The table lists the calculated effective electron mass, mean nearest-neighbour distance and formation energy of 13 crystals of four elements, obtained at the r2SCAN level with VASP.

```
crystal     structure  electron mass (mₑ)  mean nearest-neighbour distance (Å)  formation energy (eV/atom)
ZnCdC2N4         R-3m               0.678                                 1.49                      −0.084
Cu3AgSb4S8         Pm               0.382                                 2.35                      −0.306
K4ZnAsP           R3m               0.279                                 2.86                      −0.555
LiAgGeS3         P2_1               0.382                                 2.28                      −0.682
ZnIn4CdS8       F-43m               0.144                                 2.50                      −0.812
Cs3SnPb2I9      P-3m1               0.160                                 3.40                      −1.275
Mg3Zn3SeS5       P3m1               0.220                                 2.39                      −1.280
Mg4TeSeS2        P3m1               0.277                                 2.52                      −1.420
Mg2GeSnO6        C2/m               0.291                                 1.98                      −2.220
NaYSn2O6       P4/mmm               0.261                                 2.16                      −2.263
NaLaSn2O6      P4/mmm               0.246                                 2.17                      −2.357
Ca3AsPO8          R3m               0.522                                 1.77                      −2.824
Ba3ZrTi2O9       Pmm2               0.814                                 2.12                      −3.511
```

The mean nearest-neighbour distance and the effective electron mass tended to move in opposite directions in this table. One exception was Cu3AgSb4S8 compared with NaYSn2O6. Its mean nearest-neighbour distance was larger, at 2.35 Å versus 2.16 Å, but its effective electron mass, at 0.382 mₑ, was larger than the 0.261 mₑ of NaYSn2O6. At one end of the range was Cs3SnPb2I9, with a mean nearest-neighbour distance of 3.40 Å. At the other was ZnCdC2N4, with 1.49 Å.